**The Debye temperature, Young's modulus and volume per atom of crystals of space group C2/m**

The table below lists the Debye temperature, Young's modulus and volume per atom of 8 crystals of space group C2/m, all calculated with PET-MAD-S 1.6 in UPET 0.3.1.

| crystal | elastic Debye temperature (K) | Young's modulus (GPa) | volume per atom (Å³) |
|---|---|---|---|
| Ta5VC6 | 499.4 | 368.8 | 10.8 |
| Sc2AlIn3N6 | 629.0 | 304.3 | 11.4 |
| WMo6 | 395.1 | 258.2 | 15.9 |
| AlWS4 | 365.6 | 104.6 | 18.9 |
| Sc4Te3Se | 285.5 | 87.6 | 24.2 |
| Ac4AsPH4Br2 | 253.5 | 81.4 | 22.7 |
| Ge3SnSe4 | 274.2 | 80.3 | 23.8 |
| Na3Li3Br2Cl4 | 297.3 | 40.0 | 20.8 |

The Debye temperature and the volume per atom tend to move in opposite directions: a higher Debye temperature mostly goes with a smaller volume per atom. One case running against this is Sc4Te3Se, whose Debye temperature (285.5 K) exceeds that of Ac4AsPH4Br2 (253.5 K) while its volume per atom (24.2 Å³) is larger than that of Ac4AsPH4Br2 (22.7 Å³). The volume per atom ranges from 10.8 Å³ for Ta5VC6 up to 24.2 Å³ for Sc4Te3Se.